Here are 7 crystals of space group P6_3/mmc. The columns show formation energy, density and mean nearest-neighbour distance. These are calculated values. The method is PET-OMAD-S, and the program is UPET 0.3.1. One column is not computed: the mean atomic mass. It is taken from the formula.

```
crystal  mean atomic mass (u)  formation energy (eV/atom)  density (g/cm³)  mean nearest-neighbour distance (Å)
AgSnB                      79                       0.800             7.49                                 2.49
AgGeB                      64                       0.554             7.12                                 2.32
AgSiB                      49                       0.408             5.85                                 2.27
Zn2Bi                     113                       0.233             9.00                                 2.84
Cu3As                      66                       0.116             8.16                                 2.40
MgZn2                      52                      −0.150             5.41                                 2.69
Ti3GaC2                    40                      −0.891             5.38                                 2.21
```

The mean atomic mass and the mean nearest-neighbour distance tend to rise together. A higher mean atomic mass usually comes with a larger mean nearest-neighbour distance. Some crystals may not follow. Not every pair fits. Cu3As has the higher mean atomic mass, 66 u compared with 52 u for MgZn2. Its mean nearest-neighbour distance, 2.40 Å, is smaller than the 2.69 Å of MgZn2. The top value of the mean nearest-neighbour distance belongs to Zn2Bi: 2.84 Å. The bottom value belongs to Ti3GaC2: 2.21 Å. Consider AgSiB 2.27 Å, AgGeB 2.32 Å, AgSnB 2.49 Å. One element is replaced by the next in its group. The mean nearest-neighbour distance goes up each time.